This table reports calculated density and mean nearest-neighbour distance for 8 crystals that contain indium. The calculations were made with SevenNet-l3i5+D3(BJ) in SevenNet. The mean atomic mass in the table is not a result of the calculations but follows from the chemical formula.

```json
[
  {"crystal": "AlIn2N3 (Immm)", "mean atomic mass (u)": 49.8, "density (g/cm³)": 7.3, "mean nearest-neighbour distance (Å)": 2.1675},
  {"crystal": "AlGaInN3 (Imm2)", "mean atomic mass (u)": 42.3, "density (g/cm³)": 5.6, "mean nearest-neighbour distance (Å)": 1.9690},
  {"crystal": "In4SbAs3 (Cm)", "mean atomic mass (u)": 100.7, "density (g/cm³)": 5.6, "mean nearest-neighbour distance (Å)": 2.6648},
  {"crystal": "Sc3InN4 (P2_1/m)", "mean atomic mass (u)": 38.2, "density (g/cm³)": 5.5, "mean nearest-neighbour distance (Å)": 2.2505},
  {"crystal": "Sc4InN5 (I4/mmm)", "mean atomic mass (u)": 36.5, "density (g/cm³)": 5.2, "mean nearest-neighbour distance (Å)": 2.2309},
  {"crystal": "InCuBr4 (C2/m)", "mean atomic mass (u)": 83.0, "density (g/cm³)": 5.1, "mean nearest-neighbour distance (Å)": 2.6568},
  {"crystal": "GaInS2 (P6_3mc)", "mean atomic mass (u)": 62.2, "density (g/cm³)": 4.3, "mean nearest-neighbour distance (Å)": 2.4348},
  {"crystal": "AlGaIn2P4 (Cm)", "mean atomic mass (u)": 56.3, "density (g/cm³)": 4.1, "mean nearest-neighbour distance (Å)": 2.4073}
]
```

At 2.6648 Å, the mean nearest-neighbour distance of In4SbAs3 is the largest in the set. The smallest mean nearest-neighbour distance belongs to AlGaInN3, with 1.9690 Å. The table shows a general trend of larger mean nearest-neighbour distances in crystals with higher mean atomic masses.

AlIn2N3 does not fit this tendency: its mean atomic mass is higher than that of Sc3InN4 (49.8 u against 38.2 u), yet its mean nearest-neighbour distance is smaller (2.1675 Å against 2.2505 Å). AlGaInN3 and Sc4InN5 form another exception. In my results the mean atomic mass of AlGaInN3 is 42.3 u and that of Sc4InN5 is 36.5 u, making it the higher mean atomic mass of the two. The mean nearest-neighbour distance of AlGaInN3, however, is 1.9690 Å, which is smaller than the 2.2309 Å found for Sc4InN5.